## Computed maximum gap near the Fermi level and distance to the site's neighbours of selected point defects in crystals that contain sulfur

For 13 point defects in crystals that contain sulfur, the maximum gap near the Fermi level and distance to the site's neighbours given here were calculated with PBEsol, using VASP 6.6.1.

```
crystal     crystal structure                                                                 defect  max. gap near the Fermi level (eV)  mean distance to neighbours (Å)
PtSeS                       –                                      Cl-doped, sheet, cell of 36 atoms                                1.19                           2.5533
Mg4TeSeS2                Imma                                              P-doped, cell of 32 atoms                                0.50                           2.6603
Pt2SnS6                     –                                      Se-doped, sheet, cell of 27 atoms                                1.37                           2.6156
MgZn3Se2S2               P3m1                                             Cd-doped, cell of 32 atoms                                1.33                           2.5789
Al2CdS4                   I-4                                                                 10% Si                                2.63                           2.1480
KAg2PS4                 I-42m                                                                 25% Mg                                1.18                           2.4792
ZnS                    P6_3mc                                             Cd-doped, cell of 32 atoms                                2.00                           2.4732
Ga4Te2SeS                   –                                                        6.25% Ge, sheet                                1.31                           2.5406
Mg2SO                  P4/mmm     N-doped, +0.5% biaxial strain in the (001) plane, cell of 32 atoms                                3.08                           2.1651
CdS               zinc blende                                             Se-doped, cell of 32 atoms                                0.96                           2.6207
MgCd2SeS2                  Cm  Cl-doped, −2.4% biaxial strain in the (11-20) plane, cell of 24 atoms                                0.77                           2.6657
Mg3ZnTe2S2               Cmm2                                             Se-doped, cell of 32 atoms                                1.36                           2.5741
KCrAs2S7                   C2                                             Te-doped, cell of 33 atoms                                0.38                           2.6441
```

The largest distance to the site's neighbours in the table belongs to Cl-doped MgCd2SeS2 (2.6657 Å), the smallest to Al2CdS4 with 10% Si (2.1480 Å). Crystals with a larger distance to the site's neighbours tend, on the whole, to have a smaller maximum gap near the Fermi level. An exception is Se-doped Pt2SnS6 compared with KAg2PS4 with 25% Mg: its distance to the site's neighbours is larger, 2.6156 Å against 2.4792 Å, yet its maximum gap near the Fermi level, 1.37 eV, is larger than the 1.18 eV of KAg2PS4 with 25% Mg.